Given below are ionisation energy, electron affinity and band gap of 17 films with (010) faces that contain sulfur, as calculated with PBE using CP2K. The geometries used here come from an earlier relaxation with PBEsol.

| crystal | crystal structure | film | ionisation energy (eV) | electron affinity (eV) | band gap (eV) |
|---|---|---|---|---|---|
| AlAuS3(010) | Cc | 16.9 Å | 6.08 | 5.65 | 0.43 |
| Ge4TeSeS2(010) | Cm | 9.9 Å | 4.86 | 4.18 | 0.68 |
| Hg2SeS(010) | Cm | 10.6 Å | 5.41 | 4.67 | 0.74 |
| Ge5Te3S2(010) | Cm | 8.0 Å | 4.72 | 3.94 | 0.78 |
| NaBiS2(010) | Fdd2 | 8.7 Å | 4.87 | 3.98 | 0.89 |
| MnCd2S3(010) | Imm2 | 6.0 Å | 4.96 | 4.01 | 0.94 |
| ZrTiS4(010) | P2_1/m | 7.3 Å | 6.07 | 5.11 | 0.96 |
| GaBSO2(010) | Ima2 | 9.0 Å | 6.24 | 5.15 | 1.10 |
| CuAgS(010) | Pnma | 7.9 Å | 5.47 | 4.03 | 1.44 |
| Ag2GeS3(010) | Cmc2_1 | 3.5 Å | 5.41 | 3.88 | 1.53 |
| Cd4Te2SeS(010) | Cm | 6.6 Å | 5.43 | 3.87 | 1.56 |
| Mg2SnS3(010) | Immm | 5.5 Å | 5.09 | 2.94 | 2.15 |
| Zn2SO(010) | Cm | 5.2 Å | 6.17 | 3.94 | 2.24 |
| Cs2HfS3(010) | P2_1/m | 7.7 Å | 4.29 | 1.73 | 2.57 |
| KHS(010) | P2_1/m | 4.9 Å | 4.97 | 1.83 | 3.14 |
| Mg5Se2S3(010) | Cm | 4.1 Å | 6.65 | 3.26 | 3.39 |
| BaCSNCl(010) | P2_1/m | 11.4 Å | 5.57 | 1.65 | 3.92 |

Where the band gap is larger, the electron affinity is usually smaller. The trend is not followed by GaBSO2(010) and Ge5Te3S2(010). The band gap of GaBSO2(010) is larger (1.10 eV, against 0.78 eV for Ge5Te3S2(010)), while the electron affinity of GaBSO2(010), at 5.15 eV, is larger than the 3.94 eV of Ge5Te3S2(010). The band gap ranges from 0.43 eV for AlAuS3(010) to 3.92 eV for BaCSNCl(010).